Calculations with the unnamed plane-wave code at the PBE level furnish the density and volume per atom of the 9 crystals of the ReO3 type collected in the following table. Unlike the other columns, the mean atomic mass is fixed by the formula alone and was not calculated.

```
crystal  density (g/cm³)  mean atomic mass (u)  volume per atom (Å³)
TiPt3               10.1                   158                  26.1
WTe3                 6.1                   142                  38.7
WSe3                 5.8                   105                  30.2
OsBr3                5.1                   107                  34.7
HfGe3                4.7                    99                  35.1
MoSe3                4.6                    83                  30.2
CuF3                 3.7                    30                  13.6
SiO3                 3.0                    19                  10.5
SnCl3                2.6                    56                  35.4
```

No crystal in the table exceeds TiPt3 in density (10.1 g/cm³), and none falls below SnCl3 (2.6 g/cm³). The density and the mean atomic mass broadly rise together: where the one is higher, the other is usually higher as well. Compare WSe3 with OsBr3. With 5.8 g/cm³ against 5.1 g/cm³, WSe3 has a higher density, yet its mean atomic mass of 105 u is lower than the 107 u of OsBr3. Why should OsBr3 be less dense than WSe3 when its atoms are heavier? The answer is the volume per atom, 34.7 Å³ for OsBr3 as against 30.2 Å³, which more than offsets the greater mass.